**Films with (001) faces: density of states near the Fermi level and work function**

Calculations with r2SCAN in VASP 6.6.1 gave the density of states near the Fermi level and work function listed here. The table holds 10 films with (001) faces. The crystal structures were relaxed beforehand with LDA.

```
crystal        crystal structure                     film  DOS within 0.2 eV of the Fermi level (states/eV per atom)  work function (eV)
Ti2Ag(001)                I4/mmm                   11.8 Å                                                      1.461               3.927
RhRu2(001)                  C2/c                    8.5 Å                                                      1.120               5.084
BaSrIrO4(001)                  –  13 Å, Sr at the surface                                                      0.519               2.907
Ba2IrO4(001)              I4/mmm                   13.1 Å                                                      0.470               2.087
SeS(001)                  P4/mmm                   11.0 Å                                                      0.414               5.361
TiN(001)               rock salt                    6.3 Å                                                      0.365               2.659
MgAg2(001)                  Immm                    8.8 Å                                                      0.280               4.130
Ag(001)                      fcc                    8.0 Å                                                      0.250               4.188
ZrHf2C3(001)                Immm                   19.5 Å                                                      0.242               3.540
MoO2(001)               P4_2/mnm                    6.7 Å                                                      0.193               3.836
```

Sorting by work function gives no clear order in density of states near the Fermi level. The two look unrelated in this set. For the 3 crystals that contain oxygen, the mean work function comes to 2.943 eV. For all other crystals, it comes to 4.127 eV. The work function ranges from 2.087 eV for Ba2IrO4(001) to 5.361 eV for SeS(001).